With PBEsol in VASP 6.6.1, we calculate the density of states near the Fermi level and substitution energy of 11 tungsten-doped crystals and list them below.

```
crystal,crystal structure,defect,DOS within 0.4 eV of the Fermi level (states/eV per atom),substitution energy (eV)
ZrHfTiN3,P3m1,"W-doped, cell of 24 atoms",0.36,3.60
HfTi2N3,P-3m1,"W-doped, cell of 24 atoms",0.39,3.45
HfTiN2,P-6m2,"W-doped, cell of 36 atoms",0.30,2.87
Hf2Ta3NbN6,P-6m2,"W-doped, cell of 48 atoms",0.27,2.20
TaNbC2,R-3m,"W-doped, cell of 32 atoms",0.34,1.65
Nb2Cr2CN,P4mm,"W-doped, cell of 24 atoms",0.44,1.03
Nb3ReSe8,–,"W-doped, sheet, cell of 36 atoms",0.41,0.89
NbSiC2,P3m1,"W-doped, cell of 32 atoms",0.34,0.62
Re,hcp,"W-doped, cell of 36 atoms",0.84,0.54
MoN,Amm2,"W-doped, −3% biaxial strain in the (10-10) plane, cell of 32 atoms",0.51,0.46
TiCrC2,R-3m,"W-doped, cell of 28 atoms",0.49,-0.33
```

The density of states near the Fermi level and the substitution energy mostly move in opposite directions in this table. W-doped ZrHfTiN3 and W-doped Hf2Ta3NbN6 break the tendency. The density of states near the Fermi level is higher for W-doped ZrHfTiN3 (0.36 states/eV per atom, against 0.27 states/eV per atom), while the substitution energy is higher for W-doped ZrHfTiN3 (3.60 eV, against 2.20 eV). If we take the 4 crystals that contain hafnium, their substitution energy averages 3.03 eV. The rest average 0.69 eV.

The defect energies assume neutral defects and atoms exchanged with the pure elements.